All entries are calculated values: the maximum shift of a host atom and outward shift of the neighbours of 12 point defects in crystals that contain chromium, computed with MACE-MPA-0 using MACE.

| crystal | crystal structure | defect | max. shift of a host atom (Å) | mean outward shift of neighbours (Å) |
|---|---|---|---|---|
| Cr2WSi6 | C222 | W vacancy, cell of 35 atoms | 0.13 | -0.081 |
| CrB | Cmcm | Cr vacancy, cell of 23 atoms | 0.05 | -0.042 |
| CrAl | P4/nmm | Al vacancy, cell of 31 atoms | 0.12 | -0.032 |
| TaCrO4 | Cmmm | Ta-on-Cr antisite, −3% biaxial strain in the (001) plane, cell of 24 atoms | 0.09 | -0.005 |
| CrW3C2N2 | Fmm2 | W vacancy (next to 4 C and 2 N), −2.4% biaxial strain in the (001) plane, cell of 23 atoms | 0.20 | -0.005 |
| HfCr2 | P6_3/mmc | Hf vacancy, cell of 35 atoms | 0.14 | 0.004 |
| CrMoN2 | P6_3/mmc | Cr vacancy, cell of 31 atoms | 0.11 | 0.047 |
| CrBiO3 | R32 | Bi vacancy, cell of 29 atoms | 1.44 | 0.106 |
| Cr2SiGeSe6 | – | Cr vacancy, sheet, cell of 29 atoms | 0.18 | 0.165 |
| LaCrO3 | R-3c | Cr vacancy, cell of 29 atoms | 0.26 | 0.169 |
| CrAl3O6 | R3 | Al vacancy (site 3 of 3), cell of 39 atoms | 0.19 | 0.171 |
| CrPb2O5 | C2/m | Pb vacancy (3-fold site), cell of 31 atoms | 0.95 | 0.468 |

- No crystal in the table exceeds the maximum shift of a host atom of the Bi vacancy in CrBiO3 (1.44 Å), and none falls below that of the Cr vacancy in CrB (0.05 Å).
- Maximum shift of a host atom and outward shift of the neighbours are positively correlated in this set: crystals whose maximum shift of a host atom is larger mostly have a larger outward shift of the neighbours.
- The W vacancy in Cr2WSi6 and the Ta-on-Cr antisite in TaCrO4 run counter to this tendency. With 0.13 Å, the W vacancy in Cr2WSi6 has a larger maximum shift of a host atom than the Ta-on-Cr antisite in TaCrO4 with 0.09 Å, but a smaller outward shift of the neighbours: -0.081 Å compared with -0.005 Å.
- The 5 crystals that contain oxygen have a mean maximum shift of a host atom of 0.59 Å, compared with 0.13 Å for the others.